Volume per atom and density for a set of crystals that contain iron

This table holds the volume per atom and density of 10 crystals that contain iron. All values were computed in VASP at the PBE level.

| crystal | structure | volume per atom (Å³) | density (g/cm³) |
|---|---|---|---|
| ZnFe6Sn | P2/m | 13.4 | 8.040 |
| In2Fe | Fmmm | 19.7 | 8.004 |
| Fe4Co3Ni | Im-3m | 11.5 | 8.300 |
| LaYFe2O6 | R32 | 11.4 | 6.355 |
| YFeSi | P4/nmm | 17.7 | 5.405 |
| AlFeCo2 | P4/mmm | 11.6 | 7.167 |
| Fe3C | Pnma | 9.5 | 7.871 |
| FeCo2S4 | C2/m | 14.0 | 5.113 |
| Mn2Fe3Ni3Pt4 | Amm2 | 13.4 | 12.777 |
| CdFe5O8 | F-43m | 11.5 | 5.377 |

There is no clear connection here between the density and the volume per atom. Density equals the mean atomic mass divided by the volume per atom. With the mass in u and the volume in Å³, multiplying by 1.6605 gives the density in g/cm³.

PBE usually gives volumes slightly larger than measured, and so densities slightly too low.